Listed here are 6 tantalum vacancies in crystals that contain vanadium together with their outward shift of the neighbours, maximum shift of a host atom and defect formation energy, each value having been calculated at the r2SCAN level in the unnamed code.

| crystal | crystal structure | defect | mean outward shift of neighbours (Å) | max. shift of a host atom (Å) | defect formation energy (eV) |
|---|---|---|---|---|---|
| Ta3V3B4 | P2/m | Ta vacancy (12-fold site), cell of 29 atoms | -0.02 | 0.087 | 3.590 |
| Ti2TaVSi4 | Pmm2 | Ta vacancy, cell of 31 atoms | -0.01 | 0.383 | 1.633 |
| TaVC2 | R-3m | Ta vacancy, cell of 27 atoms | 0.01 | 0.159 | 4.152 |
| TaV2 | cubic Laves | Ta vacancy, cell of 23 atoms | 0.05 | 0.081 | 5.814 |
| TaNb2VC3 | R3m | Ta vacancy, cell of 27 atoms | 0.06 | 0.108 | 5.092 |
| Ta2VN3 | P3 | Ta vacancy (site 4 of 4), cell of 35 atoms | 0.06 | 0.178 | 4.587 |

The extremes of the defect formation energy in this set are the Ta vacancy in TaV2, at 5.814 eV, and the Ta vacancy in Ti2TaVSi4, at 1.633 eV, the former being the highest and the latter the lowest. As a rule, those crystals whose defect formation energy is higher also have an outward shift of the neighbours that is larger. An exception is the Ta vacancy in TaV2 compared with the Ta vacancy in Ta2VN3. Its defect formation energy is higher: 5.814 eV versus 4.587 eV. Its outward shift of the neighbours is smaller: 0.05 Å versus 0.06 Å.

Defect energies are for neutral defects, with atoms exchanged with the pure elements.